Point defects in crystals that contain silicon compared by gap between filled and empty levels and maximum atomic spin moment

Using Quantum ESPRESSO 7.5 and the PBEsol method, we computed the gap between filled and empty levels and maximum atomic spin moment for 12 point defects in crystals that contain silicon, and the table gathers them in one place.

| crystal | crystal structure | defect | gap between filled and empty levels (eV) | max. spin moment of an atom (μB) |
|---|---|---|---|---|
| Al2Ga2SiO8 | Cm | 6.25% N | 1.168 | 0.521 |
| ZrTiSi2O8 | Pm | 6.25% N | 0.696 | 0.501 |
| ZnSiO3 | R3m | 8.33% N | 0.315 | 0.476 |
| Zr3Si3N8 | R3 | N vacancy (next to 1 Si), cell of 27 atoms | 0.310 | 0.096 |
| SiGeS4 | I-4 | Cl-doped, cell of 30 atoms | 0.295 | 0.167 |
| Hf2SiGeO8 | I-4m2 | 12.5% N | 0.131 | 0.507 |
| CaFeSi2O6 | C2/c | 4.17% N | 0.124 | 3.448 |
| Mg2TiSiO6 | R3 | Nb-doped, cell of 40 atoms | 0.025 | 0.216 |
| SnSiO4 | Cmmm | Si vacancy, +0.8% biaxial strain in the (001) plane, cell of 23 atoms | 0.000 | 0.478 |
| MoSi2 | P6_222 | Mn-doped, cell of 27 atoms | 0.000 | 0.996 |
| Si5GeN8 | I-4 | B-doped, cell of 28 atoms | 0.000 | 0.072 |
| Si3SnO8 | C2 | Al-doped, cell of 24 atoms | 0.000 | 0.121 |

The gap between filled and empty levels does not appear to follow the maximum atomic spin moment in any clear way for this set of crystals. Although ZrTiSi2O8 with 6.25% N and Hf2SiGeO8 with 12.5% N share almost the same maximum atomic spin moment, 0.501 μB and 0.507 μB, the gap between filled and empty levels of ZrTiSi2O8 with 6.25% N is 0.696 eV and that of Hf2SiGeO8 with 12.5% N is 0.131 eV.